**Density and volume per atom computed for a set of crystals of two elements**

This table collects calculated density and volume per atom for 9 crystals of two elements, obtained with revTPSS in VASP. The mean atomic mass follows from the chemical formula alone.

\begin{tabular}{lrrrr}
\hline
crystal & structure & mean atomic mass (u) & density (g/cm³) & volume per atom (Å³) \\
\hline
MgSe & zinc blende & 51.64 & 3.23 & 26.55 \\
ScCu & rock salt & 54.25 & 4.80 & 18.76 \\
NiP & zinc blende & 44.83 & 4.81 & 15.49 \\
GaAs & wurtzite & 72.32 & 5.28 & 22.74 \\
CuO & P4/mmm & 39.77 & 5.99 & 11.03 \\
GaN & wurtzite & 41.87 & 6.04 & 11.51 \\
YTe & rock salt & 108.25 & 6.24 & 28.82 \\
CuO & WC type & 39.77 & 7.06 & 9.36 \\
PbSe & rock salt & 143.09 & 8.11 & 29.31 \\
\hline
\end{tabular}

No clear trend links the mean atomic mass to the density here. Among these crystals, the density is highest for PbSe (8.11 g/cm³) and lowest for MgSe (3.23 g/cm³).